Table of band gaps for crystals of space group I-4m2

The table lists the band gaps of 8 crystals of space group I-4m2, calculated with RPBE in GPAW. All crystal structures had been relaxed with PBE before these calculations. The mean atomic mass column was determined from the composition alone and did not depend on the calculations.

```
crystal     mean atomic mass (u)  band gap (eV)
GeSb2Te4                   118.1            0.0
Ga2GeTe4                   103.2            0.0
In2GeTe2S2                  88.8            0.0
Cd3TeS2                     88.2            0.7
GeAs2Te2S2                  77.4            0.0
Zn2CdS3                     56.6            1.7
Zr2SiSnO8                   38.1            3.5
MgZn2O3                     33.8            1.5
```

Averaged over the 5 crystals that contain tellurium, the band gap was 0.1 eV, whereas the average over the rest was 2.2 eV. When the crystals were compared pairwise, the one with the larger band gap usually had the lower mean atomic mass. Compared with GeAs2Te2S2, Cd3TeS2 had a larger band gap (0.7 eV against 0.0 eV) but a higher mean atomic mass (88.2 u against 77.4 u), contrary to the trend.